# Young's modulus, bulk modulus and formation energy across crystals that contain titanium

For 7 crystals that contain titanium, the Young's modulus, bulk modulus and formation energy were computed at the MACE-MPA-0 level with MACE. The table gives the results. The mean atomic mass listed here is derived from the formula rather than calculated.

| crystal | mean atomic mass (u) | Young's modulus (GPa) | bulk modulus (GPa) | formation energy (eV/atom) |
|---|---|---|---|---|
| Ti2CoNiSi2 (Amm2) | 45 | 214 | 181.3 | -0.80 |
| TiSnO3 (Imma) | 43 | 181 | 158.6 | -2.36 |
| TiCd2GeO6 (R3) | 44 | 125 | 143.8 | -1.98 |
| TiAlAg (I4mm) | 61 | 140 | 115.6 | -0.20 |
| HfTiZnPd (P4mm) | 100 | 73 | 105.8 | -0.37 |
| TiGaSb (Fdd2) | 80 | 114 | 88.1 | -0.34 |
| CeTiS2 (R-3m) | 63 | 107 | 81.0 | -1.61 |

As the Young's modulus grows, the bulk modulus tends to grow with it, though not in every case. Compare TiAlAg and TiCd2GeO6: the Young's modulus is 140 GPa for TiAlAg and 125 GPa for TiCd2GeO6, while the bulk modulus is 115.6 GPa and 143.8 GPa. Against the tendency, the bulk modulus of TiAlAg is lower. The Young's modulus spans from 73 GPa for HfTiZnPd to 214 GPa for Ti2CoNiSi2.